## Exercise on oxygen interstitials: maximum shift of a host atom and gap between filled and empty levels

Using VASP at the rev-vdW-DF2 level, we computed the maximum shift of a host atom and gap between filled and empty levels of 14 oxygen interstitials. The table collects these results.

```
crystal	crystal structure	defect	max. shift of a host atom (Å)	gap between filled and empty levels (eV)
Mo2Te3Se	P-3m1	O interstitial, cell of 37 atoms	0.125	0.13
GeSb4Te7	P-3m1	O interstitial, cell of 37 atoms	0.497	0.14
MoTeSe	P-3m1	O interstitial, cell of 25 atoms	0.378	0.15
GeSb2Se4	R3m	O interstitial, cell of 29 atoms	0.524	0.19
GeSb2Te4	R3m	O interstitial, cell of 29 atoms	0.526	0.19
SnSb2Te4	R-3m	O interstitial, cell of 29 atoms	0.525	0.21
PtSnSe2S2	P3m1	O interstitial, cell of 25 atoms	0.206	0.39
ZrHfSn2Se4S4	P3m1	O interstitial, cell of 37 atoms	0.722	0.46
GeBi2Te4	R-3m	O interstitial, cell of 29 atoms	0.605	0.62
ReNCl4	I4	O interstitial, cell of 25 atoms	1.028	0.72
MoS2	P6_3/mmc	O interstitial, cell of 25 atoms	0.294	0.73
WS2	P6_3/mmc	O interstitial, cell of 25 atoms	0.293	0.86
GeSnO2	P4/nmm	O interstitial, cell of 33 atoms	0.311	1.28
Mg2H2O3	P-3m1	O interstitial, cell of 29 atoms	0.956	4.11
```

- No crystal in the table exceeds the O interstitial in ReNCl4 in maximum shift of a host atom (1.028 Å), and none falls below the O interstitial in Mo2Te3Se (0.125 Å).
- The gap between filled and empty levels does not follow the maximum shift of a host atom in any recognisable way in this set.
- Averaged over the 3 crystals that contain molybdenum, the maximum shift of a host atom is 0.266 Å. For the remaining crystals the average is 0.563 Å.